### Bulk modulus and Young's modulus across crystals of four elements

Computed with PET-OMat-S (UPET 0.3.1): bulk modulus and Young's modulus for 14 crystals of four elements.

| crystal | structure | bulk modulus (GPa) | Young's modulus (GPa) |
|---|---|---|---|
| Mn3Fe6SiGe2 | Immm | 254.21 | 285.1 |
| Zr2TiMoB8 | Pmmm | 249.08 | 492.3 |
| HfTiV2Mo8 | Pmm2 | 189.60 | 129.5 |
| AlNiCuW | P4mm | 183.82 | 216.7 |
| Ta3Nb3P5C | R32 | 145.10 | 52.6 |
| HfNiPt2Si4 | Pm | 141.62 | 95.7 |
| Ni4CuAgSb2 | Pm | 120.80 | 84.6 |
| SrTaSeO2 | P4/mmm | 114.63 | 114.2 |
| Ni4BiAs3P4 | P1 | 114.18 | 136.1 |
| Ba3CaMn4O12 | P-3m1 | 110.58 | 161.6 |
| Zn5CdSeS5 | P3m1 | 62.55 | 75.0 |
| Cd2BiAsS6 | P-31m | 41.27 | 37.4 |
| AlIn3Ag4Te8 | C2 | 36.89 | 36.0 |
| CdAg2SiTe4 | Aem2 | 34.88 | 31.7 |

- A higher bulk modulus usually goes with a higher Young's modulus.
- Ta3Nb3P5C breaks the pattern relative to Ba3CaMn4O12, with a higher bulk modulus (145.10 GPa vs 110.58 GPa) but a lower Young's modulus (52.6 GPa vs 161.6 GPa).
- HfNiPt2Si4 and Ni4BiAs3P4 also break the trend: HfNiPt2Si4 has the higher bulk modulus (141.62 GPa against 114.18 GPa), yet its Young's modulus is lower (95.7 GPa against 136.1 GPa).
- The bulk modulus ranges from 34.88 GPa for CdAg2SiTe4 to 254.21 GPa for Mn3Fe6SiGe2.
- For the 3 entries that contain cadmium, the bulk modulus averages 46.23 GPa. The remaining ones average 150.96 GPa.